Below are 10 films with (100) faces that contain tungsten with their mean nearest-neighbour distance and surface energy. All values come from EAM calculations run in LAMMPS.

```
crystal	crystal structure	film	mean nearest-neighbour distance (Å)	surface energy (J/m²)
Ta4W(100)	I4/m	10.9 Å	2.779	2.4
TaW(100)	Cmmm	8.0 Å	2.754	2.7
Ta2WMo2(100)	C2/m	13.1 Å	2.726	2.4
W5Mo2(100)	Fmmm	4.7 Å	2.715	2.8
TiW(100)	P2_1/m	5.5 Å	2.713	2.3
WMo4(100)	C2/m	12.9 Å	2.694	2.4
TiTa2W3(100)	P2/m	8.4 Å	2.692	2.8
WMo5(100)	P2/m	10.8 Å	2.675	2.8
TaW5(100)	P2/m	5.5 Å	2.667	3.2
W2Mo5(100)	C2/m	4.7 Å	2.618	3.2
```

Sorting by surface energy roughly reverses the order by mean nearest-neighbour distance: a higher surface energy mostly goes with a smaller mean nearest-neighbour distance. TaW(100) and TiW(100) break the pattern. TaW(100) has the higher surface energy, 2.7 J/m² to 2.3 J/m², but its mean nearest-neighbour distance is larger, 2.754 Å to 2.713 Å.

A further case is W5Mo2(100) against WMo4(100): surface energy of 2.8 J/m² for W5Mo2(100) and 2.4 J/m² for WMo4(100), so W5Mo2(100) has the higher surface energy, whereas the mean nearest-neighbour distance of W5Mo2(100) is larger (2.715 Å against 2.694 Å). Across the table the mean nearest-neighbour distance ranges from 2.618 Å for W2Mo5(100) to 2.779 Å for Ta4W(100).